Films with (001) faces: band gap and electron affinity

The table below lists 12 films with (001) faces. For each crystal it gives the band gap and electron affinity. All values were calculated with PW91 in VASP 6.6.1. Keep in mind how the structures were prepared. They were relaxed earlier with PBE.

| crystal | crystal structure | film | band gap (eV) | electron affinity (eV) |
|---|---|---|---|---|
| MgHf2O5(001) | Cmcm | 10.5 Å | 3.540 | 1.96 |
| ZrO2(001) | I4_1/amd | 16.2 Å | 3.101 | 2.90 |
| HfO2(001) | I4_1/amd | 5.3 Å | 3.761 | 2.15 |
| TiO2(001) | rutile | 5.9 Å | 2.681 | 4.27 |
| SnS2(001) | Fd-3m | 10.6 Å | 0.900 | 5.15 |
| SiO2(001) | P4_12_12 | 8.9 Å | 3.535 | 4.68 |
| Al2O3(001) | C2/m | 22.0 Å | 2.820 | 3.80 |
| Ba2HfO4(001) | I4/mmm | 20.4 Å | 2.736 | 1.01 |
| Na3HF2(001) | C2/m | 12.7 Å | 3.860 | 0.84 |
| GeO2(001) | P4_12_12 | 9.1 Å | 1.895 | 6.25 |
| OsS2(001) | Pa-3 | 11.3 Å | 0.377 | 4.60 |
| LuScO3(001) | C2/m | 11.7 Å | 3.938 | 2.18 |

There is a tendency in the table. Crystals with a larger band gap generally show a smaller electron affinity. It holds for most crystals, but not necessarily for all. Here is one exception. The band gap of SiO2(001) is 3.535 eV, and that of Ba2HfO4(001) is 2.736 eV. So SiO2(001) has the larger band gap. But the electron affinity of SiO2(001) is larger: 4.68 eV, compared with 1.01 eV for Ba2HfO4(001). The electron affinity is largest for GeO2(001). Its value is 6.25 eV. The electron affinity is smallest for Na3HF2(001). Its value is 0.84 eV. Look at MgHf2O5(001) and SiO2(001). They nearly share the same band gap: 3.540 eV against 3.535 eV. But the electron affinity of MgHf2O5(001) is 1.96 eV, while that of SiO2(001) is 4.68 eV.